# Films with (10-10) faces: mean nearest-neighbour distance and surface energy

This table collects calculated mean nearest-neighbour distance and surface energy for 12 films with (10-10) faces. The calculations were carried out in MACE 0.3.16 with MACE-MPA-0.

```
crystal         crystal structure    film  mean nearest-neighbour distance (Å)  surface energy (J/m²)
Ti3CN2(10-10)               P-3m1   5.2 Å                                1.952                  3.201
Hf2CrN3(10-10)              P-3m1   5.5 Å                                2.018                  2.308
VN(10-10)               NiAs type   9.5 Å                                2.018                  1.196
Co2Cu(10-10)                P-3m1   8.5 Å                                2.412                  2.209
MgZnSe2(10-10)             P6_3mc   7.2 Å                                2.455                  0.384
CoSn(10-10)                P6/mmm  15.3 Å                                2.566                  1.407
ZrGe(10-10)             NiAs type   9.9 Å                                2.725                  1.133
MgTe(10-10)              wurtzite   8.0 Å                                2.746                  0.275
InSb(10-10)              wurtzite   8.0 Å                                2.823                  0.357
Sc2Al(10-10)             P6_3/mmc  16.8 Å                                2.892                  1.413
InCd3(10-10)                 R-3m   4.8 Å                                3.132                  0.374
Pb(10-10)                     hcp  12.0 Å                                3.435                  0.272
```

Of the crystals in the table, Pb(10-10) has the largest mean nearest-neighbour distance (3.435 Å) and Ti3CN2(10-10) has the smallest mean nearest-neighbour distance (1.952 Å). On the whole, crystals with a higher surface energy have a smaller mean nearest-neighbour distance, although the pattern is not perfect. Sc2Al(10-10) and MgZnSe2(10-10) are a case where the tendency fails, since Sc2Al(10-10) has the higher surface energy (1.413 J/m² compared with 0.384 J/m²) but a mean nearest-neighbour distance that is larger (2.892 Å compared with 2.455 Å). Another case that does not fit is InCd3(10-10) against MgTe(10-10). Although InCd3(10-10) has the higher surface energy, at 0.374 J/m² rather than 0.275 J/m², its mean nearest-neighbour distance of 3.132 Å is larger than the 2.746 Å calculated for MgTe(10-10). MgTe(10-10) (surface energy 0.275 J/m²) and Pb(10-10) (surface energy 0.272 J/m²) are nearly identical in surface energy but not in mean nearest-neighbour distance, which is 2.746 Å and 3.435 Å respectively.